The band gap, lattice parameter b and volume per atom tabulated here were calculated for 8 crystals of space group P1. The calculations used PBEsol+D3 and were run in SIESTA.

\begin{tabular}{lrrr}
\hline
crystal & band gap (eV) & b (Å) & volume per atom (Å³) \\
\hline
GaAg2BTeSe3 & 0.98 & 6.0521 & 22.109 \\
Ga6Sb2As3P & 0.23 & 7.0738 & 24.089 \\
AlIn4SbAs3P & 0.31 & 7.3737 & 27.441 \\
GaAg2BTe3Se & 1.01 & 6.1458 & 24.740 \\
GeSnTe3S & 0.00 & 5.8457 & 30.520 \\
AlIn4SbAsP3 & 0.69 & 7.2702 & 26.286 \\
Al2In4SbAs3P2 & 0.40 & 7.2498 & 26.207 \\
La2B4BrClO8 & 4.12 & 6.5887 & 13.241 \\
\hline
\end{tabular}

In this table the volume per atom and the lattice parameter b vary without any obvious connection to one another. If the table is divided according to whether the crystals contain tellurium, the 3 that do have a mean lattice parameter b of 6.0145 Å and the rest 7.1112 Å. In terms of lattice parameter b, AlIn4SbAs3P (7.3737 Å) and GeSnTe3S (5.8457 Å) mark the two ends of the range.

The band gaps here, obtained with PBEsol+D3, are likely to be smaller than measured values, as is usual for this method.